Degree of spin polarisation near the Fermi level and maximum atomic spin moment of crystals that contain palladium, calculated values

This entry collects the degree of spin polarisation near the Fermi level and maximum atomic spin moment of 13 crystals that contain palladium. The values are results of r2SCAN calculations performed with GPAW. All structures used here were first relaxed with PBEsol.

| crystal | degree of spin polarisation (%) | max. spin moment of an atom (μB) |
|---|---|---|
| Ni2Pd (P-3m1) | 73.48 | 0.917 |
| Co2Ni3PdRu2 (Pmm2) | 31.82 | 2.036 |
| Fe2Pd (Immm) | 66.94 | 2.994 |
| Co3Pd (P-6m2) | 66.03 | 1.993 |
| MnPd (CsCl type) | 34.78 | 4.022 |
| Ni2Pd (I4/mmm) | 73.66 | 0.889 |
| CoPd (WC type) | 71.57 | 2.134 |
| MnFe2Pd3 (Pmmm) | 49.96 | 3.884 |
| FeNiPdPt (P4/mmm) | 50.09 | 3.331 |
| AgPd2Ru (Heusler) | 63.46 | 2.329 |
| Ni2Pd (Immm) | 77.98 | 0.913 |
| Fe2Co2Ni3Pd (Pmm2) | 53.91 | 3.170 |
| MnPd5 (Cmmm) | 15.17 | 4.020 |

The highest degree of spin polarisation near the Fermi level in the table belongs to Ni2Pd (Immm) (77.98 %). The lowest is that of MnPd5 (15.17 %). Crystals with a higher degree of spin polarisation near the Fermi level tend, on the whole, to have a smaller maximum atomic spin moment. The tendency does not hold for Fe2Co2Ni3Pd and Co2Ni3PdRu2. With a degree of spin polarisation near the Fermi level of 53.91 %, Fe2Co2Ni3Pd lies above Co2Ni3PdRu2 at 31.82 %, yet the maximum atomic spin moment of Fe2Co2Ni3Pd is larger, with 3.170 μB against 2.036 μB. A further exception is found in CoPd and Co3Pd: CoPd has the higher degree of spin polarisation near the Fermi level (71.57 % against 66.03 %), yet its maximum atomic spin moment (2.134 μB) is larger than that of Co3Pd (1.993 μB). Taking separately the 3 crystals that contain manganese, one obtains a mean degree of spin polarisation near the Fermi level of 33.30 %. The remaining crystals give 62.89 %.